Results for crystals that contain platinum: mean nearest-neighbour distance and formation energy

Each row of the table is one of 9 crystals that contain platinum. The columns hold mean nearest-neighbour distance and formation energy, and these were computed in SIESTA with LDA.

```
crystal     structure  mean nearest-neighbour distance (Å)  formation energy (eV/atom)
Co5CuPt2         P3m1                                2.463                       0.079
Ni3Pt2           C2/m                                2.511                      -0.044
Cu3Pt            Pmmm                                2.500                      -0.077
BaPt2B2        I4/mmm                                2.395                      -0.399
Pt2SnSe3S3         Cm                                2.445                      -0.483
AlCuPt           Imma                                2.465                      -0.492
Co2PtRuSi4         Pm                                2.290                      -0.664
CoPd2PtSi4         Pm                                2.337                      -0.678
TiPtSe4          C2/m                                2.532                      -0.696
```

The formation energy is highest for Co5CuPt2 (0.079 eV/atom) and lowest for TiPtSe4 (-0.696 eV/atom). The formation energy does not follow the mean nearest-neighbour distance in any obvious way. Neither one rises or falls with the other across the table.

The 3 crystals that contain copper have a mean formation energy of -0.163 eV/atom. For the rest, the mean is -0.494 eV/atom. A useful pair is Co5CuPt2 and AlCuPt. Their mean nearest-neighbour distance is almost equal (2.463 Å and 2.465 Å), but the formation energy is 0.079 eV/atom for Co5CuPt2 and -0.492 eV/atom for AlCuPt.